# Maximum shift of a host atom, density of states near the Fermi level, outward shift of the neighbours and defect formation energy in point defects in crystals that contain silicon

This table holds maximum shift of a host atom, density of states near the Fermi level, outward shift of the neighbours and defect formation energy of 9 point defects in crystals that contain silicon. Each value is an r2SCAN result from VASP.

<table>
<tr><th>crystal</th><th>crystal structure</th><th>defect</th><th>max. shift of a host atom (Å)</th><th>DOS within 0.4 eV of the Fermi level (states/eV per atom)</th><th>mean outward shift of neighbours (Å)</th><th>defect formation energy (eV)</th></tr>
<tr><td>Ti5Si3</td><td>P6_3/mcm</td><td>Si vacancy, cell of 31 atoms</td><td>0.1</td><td>0.757</td><td>-0.004</td><td>4.1</td></tr>
<tr><td>W4Si7Ge</td><td>Amm2</td><td>Si vacancy (site 3 of 5), cell of 23 atoms</td><td>0.1</td><td>0.315</td><td>-0.027</td><td>2.3</td></tr>
<tr><td>ZrHf2TiSi8</td><td>C222</td><td>Si vacancy (next to 2 Hf, 9 Si, 1 Ti and 2 Zr), cell of 23 atoms</td><td>0.1</td><td>0.406</td><td>-0.014</td><td>2.1</td></tr>
<tr><td>Zr2TiPtSi4</td><td>Pm</td><td>Pt vacancy, cell of 31 atoms</td><td>1.7</td><td>0.472</td><td>-0.168</td><td>1.9</td></tr>
<tr><td>YAlSi</td><td>Cmcm</td><td>Si vacancy, cell of 35 atoms</td><td>0.1</td><td>0.304</td><td>-0.010</td><td>1.6</td></tr>
<tr><td>Si4GeC</td><td>Imm2</td><td>C vacancy, cell of 29 atoms</td><td>0.2</td><td>0.164</td><td>-0.057</td><td>1.5</td></tr>
<tr><td>ZrHfTi2Si8</td><td>Pm</td><td>Si vacancy (site 8 of 8), cell of 23 atoms</td><td>0.1</td><td>0.295</td><td>0.013</td><td>1.5</td></tr>
<tr><td>PdPt3Si3Ge</td><td>Pm</td><td>Si vacancy (next to 2 Pd, 4 Pt and 2 Si), cell of 31 atoms</td><td>0.1</td><td>0.227</td><td>0.019</td><td>0.9</td></tr>
<tr><td>Si4Ge3C</td><td>R3m</td><td>Ge-on-Si antisite (site 3 of 4), cell of 32 atoms</td><td>0.1</td><td>0.074</td><td>0.051</td><td>0.4</td></tr>
</table>

Defect formation energy and density of states near the Fermi level tend to rise together. A higher defect formation energy usually comes with a higher density of states near the Fermi level. Against the trend, the Si vacancy in W4Si7Ge has a higher defect formation energy than the Pt vacancy in Zr2TiPtSi4, 2.3 eV against 1.9 eV, and a density of states near the Fermi level that is lower, 0.315 states/eV per atom against 0.472 states/eV per atom.

Averaged over the 4 crystals that contain titanium, the density of states near the Fermi level comes to 0.482 states/eV per atom. Over the others it comes to 0.217 states/eV per atom. The density of states near the Fermi level ranges from 0.074 states/eV per atom for the Ge-on-Si antisite in Si4Ge3C to 0.757 states/eV per atom for the Si vacancy in Ti5Si3.